## Calculated elastic constant C44, Young's modulus and lattice parameter a of crystals with the antifluorite structure

This entry records calculated elastic constant C44, Young's modulus and lattice parameter a for 17 crystals with the antifluorite structure. All values were obtained with PET-OMAD-S as implemented in UPET.

| crystal | C44 (GPa) | Young's modulus (GPa) | a (Å) |
|---|---|---|---|
| Mg2Sn | 25 | 56.61 | 6.7377 |
| Ga2Pd | 27 | 55.23 | 5.9002 |
| Na2S | 15 | 40.27 | 6.5072 |
| Al2Pd | 51 | 119.28 | 5.8897 |
| Be2B | 162 | 304.66 | 4.5578 |
| Li2O | 57 | 160.82 | 4.5793 |
| Ga2Pt | 37 | 77.27 | 5.9193 |
| Rb2Te | 6 | 15.34 | 8.4300 |
| Li2Te | 18 | 38.85 | 6.4475 |
| Be2C | 189 | 473.79 | 4.3148 |
| K2S | 10 | 26.96 | 7.3344 |
| K2Se | 7 | 19.98 | 7.6123 |
| Rb2S | 6 | 19.55 | 7.6730 |
| In2Au | 17 | 42.50 | 6.5391 |
| Cd2Si | 15 | 41.90 | 6.3630 |
| Li2Se | 25 | 57.94 | 5.9473 |
| Ca2Pb | 12 | 34.76 | 7.5270 |

In most cases, a crystal with a higher Young's modulus also has a higher elastic constant C44. The tendency does not hold for Cd2Si and Li2Te. Although the Young's modulus of Cd2Si is higher (41.90 GPa, compared with 38.85 GPa), its elastic constant C44 of 15 GPa is lower than the 18 GPa of Li2Te.